# Surface energy and mean nearest-neighbour distance of films with (10-10) faces

Here are 14 films with (10-10) faces with their surface energy and mean nearest-neighbour distance. The values come from PET-OMat-S calculations run in UPET.

```json
[
  {"crystal": "HfTiC2(10-10)", "crystal structure": "R-3m", "film": "3.7 Å", "surface energy (J/m²)": 2.74, "mean nearest-neighbour distance (Å)": 2.091},
  {"crystal": "MgTe(10-10)", "crystal structure": "NiAs type", "film": "18.3 Å", "surface energy (J/m²)": 0.39, "mean nearest-neighbour distance (Å)": 2.951},
  {"crystal": "IrRu(10-10)", "crystal structure": "P-3m1", "film": "9.4 Å", "surface energy (J/m²)": 2.67, "mean nearest-neighbour distance (Å)": 2.635},
  {"crystal": "MoC(10-10)", "crystal structure": "NiAs type", "film": "7.5 Å", "surface energy (J/m²)": 2.15, "mean nearest-neighbour distance (Å)": 2.130},
  {"crystal": "IrSn(10-10)", "crystal structure": "NiAs type", "film": "10.4 Å", "surface energy (J/m²)": 1.10, "mean nearest-neighbour distance (Å)": 2.685},
  {"crystal": "BN(10-10)", "crystal structure": "wurtzite", "film": "8.9 Å", "surface energy (J/m²)": 2.04, "mean nearest-neighbour distance (Å)": 1.501},
  {"crystal": "GaP(10-10)", "crystal structure": "wurtzite", "film": "16.6 Å", "surface energy (J/m²)": 0.65, "mean nearest-neighbour distance (Å)": 2.358},
  {"crystal": "Pb3Te2Se(10-10)", "crystal structure": "P-3m1", "film": "11.8 Å", "surface energy (J/m²)": 0.32, "mean nearest-neighbour distance (Å)": 3.041},
  {"crystal": "K3I2Br(10-10)", "crystal structure": "P-3m1", "film": "4.3 Å", "surface energy (J/m²)": 0.19, "mean nearest-neighbour distance (Å)": 3.265},
  {"crystal": "ZrAlNi(10-10)", "crystal structure": "P-62m", "film": "17.7 Å", "surface energy (J/m²)": 1.96, "mean nearest-neighbour distance (Å)": 2.559},
  {"crystal": "NbMn(10-10)", "crystal structure": "R-3m", "film": "6.0 Å", "surface energy (J/m²)": 1.83, "mean nearest-neighbour distance (Å)": 2.421},
  {"crystal": "CdSn2Te3(10-10)", "crystal structure": "P-3m1", "film": "11.6 Å", "surface energy (J/m²)": 0.22, "mean nearest-neighbour distance (Å)": 2.984},
  {"crystal": "TaN(10-10)", "crystal structure": "P-62m", "film": "16.4 Å", "surface energy (J/m²)": 2.12, "mean nearest-neighbour distance (Å)": 2.088},
  {"crystal": "LiZrTa(10-10)", "crystal structure": "P6_3/mmc", "film": "12.4 Å", "surface energy (J/m²)": 1.39, "mean nearest-neighbour distance (Å)": 2.736}
]
```

The surface energy runs from 0.19 J/m² for K3I2Br(10-10) up to 2.74 J/m² for HfTiC2(10-10). On the whole, mean nearest-neighbour distance goes down as surface energy goes up: where the surface energy is higher, the mean nearest-neighbour distance tends to be smaller.

IrRu(10-10) and BN(10-10) go against this. IrRu(10-10) has the higher surface energy of the two (2.67 J/m² against 2.04 J/m²), yet its mean nearest-neighbour distance is larger: 2.635 Å against 1.501 Å. ZrAlNi(10-10) and GaP(10-10) are another exception: ZrAlNi(10-10) has the higher surface energy (1.96 J/m² against 0.65 J/m²), yet its mean nearest-neighbour distance is larger (2.559 Å against 2.358 Å). Splitting the table: 3 crystals contain tellurium, and their mean surface energy is 0.31 J/m², against 1.71 J/m² for the remaining ones.